Computed longitudinal speed of sound and elastic constant C12 for a set of crystals of space group R3m

For 8 crystals of space group R3m, the table reports longitudinal speed of sound and elastic constant C12 as obtained from calculations with PET-OMat-S. These calculations were carried out in UPET.

| crystal | longitudinal speed of sound (km/s) | C12 (GPa) |
|---|---|---|
| B2PN | 12.18 | 83 |
| Sc2AlGaN4 | 8.68 | 120 |
| Sc4Al2InN7 | 8.57 | 124 |
| Y2Sc4AlN7 | 8.52 | 112 |
| ScAl2In2N5 | 6.84 | 93 |
| ZrTiVC2 | 6.72 | 89 |
| Nb2Co9W | 6.01 | 156 |
| Mn2NiPdSb2 | 4.57 | 79 |

Across the table, the longitudinal speed of sound is highest for B2PN and lowest for Mn2NiPdSb2. The two values are 12.18 km/s and 4.57 km/s. The longitudinal speed of sound varies without a clear dependence on the elastic constant C12. The calculations do not establish that all of these crystals can be made. Several exist only as theoretical structures.